Calculated formation energy, elastic constant C11 and minimum direct gap of crystals that contain titanium

Unnamed-code calculations at the PBE level were carried out for 9 crystals that contain titanium, and the resulting formation energy, elastic constant C11 and minimum direct gap are tabulated below.

```
crystal,structure,formation energy (eV/atom),C11 (GPa),minimum direct gap (eV)
Sc4Ti3O12,R-3,-3.2345,358.64,2.68
SrTiO3,I4/mcm,-3.1406,299.29,1.93
TiO2,P4_2/mnm,-3.0168,258.40,1.86
Ba2TiPbO6,Fm-3m,-2.3746,234.61,1.37
Ti2GaNi2P,R3m,-0.7115,256.06,0.50
TiNiGe,half-Heusler,-0.6912,238.72,1.38
Ti2AlNi2P,R3m,-0.6863,248.92,0.37
TiNiSn,half-Heusler,-0.5366,220.36,1.20
TiZnCS,R3m,-0.1537,122.61,1.09
```

Where the formation energy is higher, the elastic constant C11 is, as a rule, lower. This tendency is not followed by Ti2AlNi2P and Ba2TiPbO6. Although Ti2AlNi2P has the higher formation energy (−0.6863 eV/atom against −2.3746 eV/atom), its elastic constant C11 is higher (248.92 GPa against 234.61 GPa). For the 4 crystals that contain oxygen, the elastic constant C11 averages 287.74 GPa, whereas the remaining crystals average 217.33 GPa. The highest elastic constant C11 in the table is found for Sc4Ti3O12 (358.64 GPa), the lowest for TiZnCS (122.61 GPa).